# On the density, formation energy and volume per atom of crystals that contain boron

Calculations with r2SCAN in the unnamed code provide the density, formation energy and volume per atom of 11 crystals that contain boron, which are set out in the table below.

| crystal | structure | density (g/cm³) | formation energy (eV/atom) | volume per atom (Å³) |
|---|---|---|---|---|
| GaAg2BTe3Se | P1 | 6.0 | -0.15 | 26.02 |
| Al2In2BAs5 | R3m | 4.8 | -0.23 | 23.28 |
| Sc3Al3In5BN12 | P31m | 5.2 | -0.86 | 12.95 |
| Ti6BC3 | Amm2 | 5.1 | -0.61 | 10.90 |
| Ti2CrB2 | P4/mbm | 5.3 | -0.66 | 10.62 |
| FeNiB2 | Pmn2_1 | 7.3 | -0.21 | 7.72 |
| MoB4 | Immm | 5.4 | -0.17 | 8.49 |
| Sc3Al3GaB5N12 | P31m | 3.7 | -0.97 | 9.45 |
| BP | wurtzite | 3.0 | -0.47 | 11.67 |
| Ga3BSb3N | Cm | 5.7 | 0.12 | 21.90 |
| InGeB | P6_3/mmc | 5.8 | 0.44 | 18.98 |

As a rough tendency, rather than a strict rule, the formation energy is higher for those crystals whose density is higher. An exception can be seen in Sc3Al3In5BN12 compared with BP, since Sc3Al3In5BN12 has a higher density (5.2 g/cm³ as opposed to 3.0 g/cm³) but a lower formation energy (-0.86 eV/atom as opposed to -0.47 eV/atom).